Crystals that contain rhenium: volume per atom and formation energy

For 13 crystals that contain rhenium, the table gives the volume per atom and formation energy as calculated with PBE in SIESTA.

```
crystal,volume per atom (Å³),formation energy (eV/atom)
ReW3O12 (Amm2),14.08,-2.044
CrRe2MoO12 (I4/mmm),13.23,-1.686
LaRe2SiC (Cmcm),16.66,-0.438
HfVRe (Imma),16.84,-0.415
ZrVRe (Imma),17.10,-0.376
Hf4TaNb3Re4 (P2/m),18.67,-0.303
TiVRe (Imma),15.62,-0.294
ZrHfRe2W2 (Imm2),18.07,-0.278
TiTaRe2 (P4mm),15.89,-0.225
FeNi5PdRe (P4/mmm),12.12,0.019
Re3Mo (I4/mmm),15.23,0.125
Zn4GaRe (F-43m),14.53,0.250
Mg4GaRe (F-43m),18.79,0.623
```

In this table, the volume per atom and the formation energy show no clear relation. As a rule, PBE slightly overestimates volumes, which makes the densities slightly too low.